### Computed lattice parameter a, elastic constant C12 and shear modulus of crystals with the rock-salt structure

For 8 crystals with the rock-salt structure I ran MACE-MPA-0 calculations in MACE. The table gives the resulting lattice parameter a, elastic constant C12 and shear modulus.

```
crystal  a (Å)  C12 (GPa)  shear modulus (GPa)
MgO      4.257      88.88                  114
MgS      5.215      46.29                   49
GeS      5.456      28.44                   32
ScSe     5.459      15.12                   38
MgSe     5.500      35.50                   42
NaCl     5.714       9.70                   14
LaS      5.878      28.07                   39
PbS      6.019      18.52                   25
```

Of all entries, MgO has the highest elastic constant C12 (88.88 GPa) and NaCl the lowest (9.70 GPa). A higher shear modulus tends to go with a higher elastic constant C12, though not in every case. One exception: ScSe has a higher shear modulus than GeS, 38 GPa against 32 GPa, but its elastic constant C12 is lower, 15.12 GPa against 28.44 GPa. The elastic constant C12 decreases steadily along MgO 88.88 GPa, MgS 46.29 GPa, MgSe 35.50 GPa, where only one element changes, down its group.